Electron affinity, surface energy and ionisation energy of films that contain scandium

Calculations with LDA in GPAW 26.7.0 gave the electron affinity, surface energy and ionisation energy of 9 films that contain scandium. The table below shows the results.

```
crystal            crystal structure    film  electron affinity (eV)  surface energy (J/m²)  ionisation energy (eV)
ScAlN2(11-20)                  P-6m2   3.5 Å                   2.755                   1.68                   3.952
KScO2(11-20)                    R-3m   4.8 Å                   1.681                   1.47                   3.992
ScInN2(110)                   P4/mmm  11.3 Å                   3.943                   1.19                   4.070
Sc2AlIn3N6(010)                 C2/m   9.5 Å                   3.689                   2.09                   4.330
ScNbCo2Sb2(11-20)                R3m   8.3 Å                   4.313                   2.07                   4.403
ScInCu2O4(010)                  C2/m   8.1 Å                   3.826                   1.19                   4.661
ScIn3Te4(100)                  I-42m  12.4 Å                   4.808                   0.25                   5.212
Sc2SeS2(100)                   I-4m2   7.6 Å                   5.385                   0.59                   5.838
Sc2Si2O7(110)                   C2/m  15.1 Å                   3.372                   1.17                   7.502
```

The lowest surface energy is found for ScIn3Te4(100), with 0.25 J/m². The highest is found for Sc2AlIn3N6(010), with 2.09 J/m². Most crystals with a higher ionisation energy show a lower surface energy. Sc2AlIn3N6(010) and ScAlN2(11-20) are an exception. Sc2AlIn3N6(010) has the higher ionisation energy (4.330 eV against 3.952 eV). Yet its surface energy is higher, at 2.09 J/m² against 1.68 J/m². Averaged over the 3 crystals that contain nitrogen, the surface energy is 1.65 J/m². Averaged over the others, it is 1.12 J/m².